Longitudinal speed of sound and Debye temperature of crystals of space group Imma

The table lists the longitudinal speed of sound and Debye temperature of 6 crystals of space group Imma, calculated with PBEsol in Quantum ESPRESSO 7.5.

| crystal | longitudinal speed of sound (km/s) | elastic Debye temperature (K) |
|---|---|---|
| K2Li2TeS | 3.85 | 252.16 |
| K2Mg2SbP | 4.18 | 266.93 |
| K2Li2SeS | 4.52 | 309.55 |
| SnSO | 4.75 | 343.24 |
| VRu | 6.66 | 493.36 |
| MgAlGaO4 | 8.25 | 686.39 |

The Debye temperature ranges from 252.16 K for K2Li2TeS to 686.39 K for MgAlGaO4. Every crystal holds the same place in the ranking by Debye temperature as in the ranking by longitudinal speed of sound. Crystals that contain potassium, 3 in this table, reach a mean Debye temperature of 276.21 K, while the others average 507.66 K.